## Point defects in crystals that contain chlorine: substitution energy and gap between filled and empty levels

The table below lists substitution energy and gap between filled and empty levels for 13 point defects in crystals that contain chlorine, calculated with r2SCAN in the unnamed code.

```json
[
  {"crystal": "CaClF", "crystal structure": "P6_3/mmc", "defect": "La-doped, cell of 24 atoms", "substitution energy (eV)": 1.61, "gap between filled and empty levels (eV)": 0.00},
  {"crystal": "Ca2NCl", "crystal structure": "R-3m", "defect": "O-doped, cell of 28 atoms", "substitution energy (eV)": -2.39, "gap between filled and empty levels (eV)": 0.00},
  {"crystal": "Li5NCl2", "crystal structure": "R-3m", "defect": "O-doped, cell of 32 atoms", "substitution energy (eV)": -1.83, "gap between filled and empty levels (eV)": 0.00},
  {"crystal": "Ag3Br2Cl", "crystal structure": "P-3m1", "defect": "Zn-doped, cell of 24 atoms", "substitution energy (eV)": 0.65, "gap between filled and empty levels (eV)": 0.00},
  {"crystal": "NaLiAg2Cl4", "crystal structure": "Pmm2", "defect": "Cd-doped, cell of 32 atoms", "substitution energy (eV)": 3.18, "gap between filled and empty levels (eV)": 0.00},
  {"crystal": "Rb3Cr2Cl9", "crystal structure": "P6_3/mmc", "defect": "Ta-doped, cell of 28 atoms", "substitution energy (eV)": 0.99, "gap between filled and empty levels (eV)": 0.03},
  {"crystal": "Cs2AlAgCl6", "crystal structure": "Fm-3m", "defect": "Sn-doped, cell of 40 atoms", "substitution energy (eV)": 2.67, "gap between filled and empty levels (eV)": 0.07},
  {"crystal": "Cu2WP2Cl2", "crystal structure": "–", "defect": "Ta-doped, sheet, cell of 28 atoms", "substitution energy (eV)": -1.15, "gap between filled and empty levels (eV)": 0.42},
  {"crystal": "Hg3S2Cl2", "crystal structure": "I2_13", "defect": "As-doped, cell of 28 atoms", "substitution energy (eV)": 1.50, "gap between filled and empty levels (eV)": 0.76},
  {"crystal": "K2PdCl4", "crystal structure": "P4/mmm", "defect": "Na-doped, cell of 28 atoms", "substitution energy (eV)": 0.64, "gap between filled and empty levels (eV)": 1.67},
  {"crystal": "Na3ClO", "crystal structure": "Pm-3m", "defect": "Br-doped, cell of 40 atoms", "substitution energy (eV)": 0.26, "gap between filled and empty levels (eV)": 2.72},
  {"crystal": "SrCl2", "crystal structure": "fluorite", "defect": "Hg-doped, cell of 48 atoms", "substitution energy (eV)": 6.81, "gap between filled and empty levels (eV)": 3.59},
  {"crystal": "Cs2LiYCl6", "crystal structure": "Fm-3m", "defect": "Rb-doped, cell of 40 atoms", "substitution energy (eV)": 0.22, "gap between filled and empty levels (eV)": 5.46}
]
```

The data show no consistent pattern between substitution energy and gap between filled and empty levels. Energies are for neutral defects, referenced to the pure elements as the source and sink of atoms.